Listed here are 8 sheets that contain germanium with their mean nearest-neighbour distance and electron affinity, calculated with PBEsol in GPAW 26.7.0.

```
crystal    mean nearest-neighbour distance (Å)  electron affinity (eV)
MgGeI4                                    2.92                     3.4
Ge4Se3S                                   2.46                     3.4
CaGeBr5Cl                                 2.48                     5.4
ZnGeBr6                                   2.50                     5.4
GeC                                       1.87                     2.8
GeBiSbS4                                  2.68                     5.1
CdGeI4                                    2.98                     3.9
Sc2GeTe4                                  2.82                     4.6
```

Ge4Se3S and CaGeBr5Cl have nearly the same mean nearest-neighbour distance, 2.46 Å and 2.48 Å. Their electron affinities differ clearly, 3.4 eV against 5.4 eV. We find no clear link between the mean nearest-neighbour distance and the electron affinity here.